Computed band gap, electron affinity and ionisation energy of selected sheets that contain molybdenum

Calculations with r2SCAN+rVV10 in VASP supplied the band gap, electron affinity and ionisation energy shown below for 8 sheets that contain molybdenum. Before these calculations, the structures were relaxed with PBE+D3(BJ).

```
crystal                           form  band gap (eV)  electron affinity (eV)  ionisation energy (eV)
WMoO4                     single layer            1.3                     5.6                    6.90
WMoS4                     single layer            1.9                     4.1                    6.03
MoSeS                     single layer            1.8                     4.0                    5.77
MoS2      turned 180°, S over a hollow            1.4                     4.3                    5.62
WMoSe4                    single layer            1.6                     3.8                    5.42
MoSe2    turned 180°, Se over a hollow            1.3                     4.0                    5.30
Mo2Se3S                       2 layers            1.1                     4.0                    5.07
MoTe2          turned 180°, Te over Te            1.1                     3.9                    5.02
```

At one end of the range stands WMoO4, with an electron affinity of 5.6 eV. At the other stands WMoSe4, with 3.8 eV. Crystals with a larger electron affinity tend to have a higher ionisation energy as well, although the relation is not strict. Compared with WMoSe4, Mo2Se3S has the larger electron affinity (4.0 eV against 3.8 eV) and yet the lower ionisation energy (5.07 eV against 5.42 eV).